Results for crystals that contain scandium: mean nearest-neighbour distance and band gap

For 7 crystals that contain scandium, the table gives the mean nearest-neighbour distance and band gap as calculated with AM05. The calculations were run in SIESTA.

```
crystal      structure  mean nearest-neighbour distance (Å)  band gap (eV)
ScCu         CsCl type                                 2.77            0.0
ScVSi2          Pmn2_1                                 2.47            0.0
Sc2InN3          I-4m2                                 2.11            2.0
ScAgO2        P6_3/mmc                                 2.08            2.2
ScAlGaIn3N6         Cm                                 2.01            1.0
Sc2TaNbO8         Immm                                 1.99            2.1
ScAl2InO6           Cm                                 1.84            3.2
```

The 3 crystals that contain oxygen have a mean band gap of 2.5 eV, against 0.8 eV for the rest. As a general tendency, the band gap and the mean nearest-neighbour distance move in opposite directions: crystals whose band gap is larger usually have a smaller mean nearest-neighbour distance. This does not hold for Sc2InN3 and ScAlGaIn3N6. Although Sc2InN3 has the larger band gap of the two (2.0 eV against 1.0 eV), its mean nearest-neighbour distance is larger, at 2.11 Å against 2.01 Å.